## Computed maximum shift of a host atom and outward shift of the neighbours for point defects in crystals that contain fluorine

We calculated the maximum shift of a host atom and outward shift of the neighbours of 8 point defects in crystals that contain fluorine with PET-OMat-S, using UPET, and list them in the following table.

| crystal | crystal structure | defect | max. shift of a host atom (Å) | mean outward shift of neighbours (Å) |
|---|---|---|---|---|
| BeF2 | P3_121 | F vacancy, cell of 26 atoms | 0.3 | -0.13 |
| ZrNbF6 | Fm-3m | Zr-on-Nb antisite, cell of 32 atoms | 0.1 | -0.08 |
| MgF2 | P4_2/mnm | F vacancy, −1.6% biaxial strain in the (001) plane, cell of 23 atoms | 0.1 | -0.04 |
| AlF3 | ReO3 type | F vacancy, cell of 31 atoms | 0.1 | 0.00 |
| CaF2 | fluorite | F vacancy, cell of 23 atoms | 0.0 | 0.02 |
| Cs2NbF6 | P-3m1 | Cs vacancy, cell of 26 atoms | 0.2 | 0.08 |
| Cs2SiF6 | Fm-3m | Cs vacancy, cell of 35 atoms | 0.1 | 0.11 |
| HfSF2 | P4/mmm | F vacancy, cell of 31 atoms | 0.2 | 0.14 |

The F vacancy in BeF2 sits at the bottom of the outward shift of the neighbours range with -0.13 Å, and the F vacancy in HfSF2 at the top with 0.14 Å. The table shows no clear relation between maximum shift of a host atom and outward shift of the neighbours.